# Table of maximum zone-centre phonon frequency without LO shift, lattice parameter a and density of states near the Fermi level for crystals with the Heusler structure

For 8 crystals with the Heusler structure, the maximum zone-centre phonon frequency without LO shift, lattice parameter a and density of states near the Fermi level were calculated with PBEsol using VASP, and the results are collected below. The listed mean atomic mass derives from composition alone, not from the calculations.

| crystal | mean atomic mass (u) | max. phonon at Γ, no LO shift (cm⁻¹) | a (Å) | DOS within 0.2 eV of the Fermi level (states/eV per atom) |
|---|---|---|---|---|
| TiNi2B | 44.02 | 316.69 | 5.4748 | 0.72 |
| Mg2CdCu | 56.14 | 240.79 | 6.5599 | 0.29 |
| Li2InAg | 59.14 | 366.67 | 6.3904 | 0.30 |
| AlCu2Au | 87.76 | 240.82 | 6.0088 | 0.26 |
| MgIr2Ge | 120.34 | 348.12 | 6.0813 | 0.34 |
| TaNi2Pb | 126.38 | 158.44 | 6.1999 | 0.47 |
| SrCdHg2 | 150.30 | 125.00 | 7.3751 | 0.49 |
| YTlAu2 | 171.81 | 131.71 | 6.9571 | 0.43 |

The highest maximum zone-centre phonon frequency without LO shift in the table belongs to Li2InAg (366.67 cm⁻¹), the lowest maximum zone-centre phonon frequency without LO shift to SrCdHg2 (125.00 cm⁻¹). The mean atomic mass is usually lower where the maximum zone-centre phonon frequency without LO shift is higher. The trend does not hold for MgIr2Ge and Mg2CdCu, among others: MgIr2Ge has the higher maximum zone-centre phonon frequency without LO shift of the two (348.12 cm⁻¹ against 240.79 cm⁻¹) but a higher mean atomic mass (120.34 u against 56.14 u).